The densities of states near the Fermi level shown here for 11 crystals of space group C2/m come from LDA calculations run in Quantum ESPRESSO. All geometries were relaxed with PBE first, and the values here were calculated on those. The mean atomic mass is taken from the formula rather than from the calculations. Some of these crystals exist only on paper, and calculations of this kind can't say whether all of them can be made.

| crystal | mean atomic mass (u) | DOS within 0.2 eV of the Fermi level (states/eV per atom) |
|---|---|---|
| Sc5PN4 | 31 | 0.093 |
| Si2C | 23 | 0.194 |
| ZrHf2WC4 | 85 | 0.306 |
| ZrHf2MoC4 | 74 | 0.358 |
| HfMo3N4 | 65 | 0.377 |
| NbV2Si6 | 40 | 0.393 |
| Al4Ni3 | 41 | 0.502 |
| CoPt | 127 | 1.009 |
| Ni3Ru4 | 83 | 1.127 |
| Co2NiPdPt2 | 112 | 1.128 |
| HfTi2 | 91 | 1.146 |

HfTi2 comes out on top for density of states near the Fermi level with 1.146 states/eV per atom, while Sc5PN4 sits at the bottom with 0.093 states/eV per atom. The density of states near the Fermi level and the mean atomic mass mostly move together, so a higher density of states near the Fermi level usually means a higher mean atomic mass. Al4Ni3 and ZrHf2WC4 go against the trend. With 0.502 states/eV per atom against 0.306 states/eV per atom, Al4Ni3 has the higher density of states near the Fermi level, yet its mean atomic mass of 41 u is lower than the 85 u of ZrHf2WC4. The 3 crystals that contain carbon have a mean density of states near the Fermi level of 0.286 states/eV per atom, the others one of 0.722 states/eV per atom.